Lattice parameter c and density of crystals of space group Fddd that contain silicon

So what's in the table: 8 crystals of space group Fddd that contain silicon, with lattice parameter c and density for each, worked out using PBEsol in the unnamed code.

| crystal | c (Å) | density (g/cm³) |
|---|---|---|
| TaSi2 | 8.6341 | 9.133 |
| HfSi2 | 8.8377 | 8.261 |
| ZrSi2 | 8.9202 | 5.036 |
| Si2Ge | 9.1651 | 4.465 |
| NbSi2 | 8.6531 | 5.719 |
| WSi2 | 8.9056 | 9.968 |
| VSi2 | 8.3571 | 4.764 |
| TiSi2 | 8.4960 | 4.175 |

Of all the crystals listed, WSi2 comes out with the highest density, 9.968 g/cm³, while TiSi2 has the lowest, 4.175 g/cm³. Between density and lattice parameter c there's no clear relation in this table.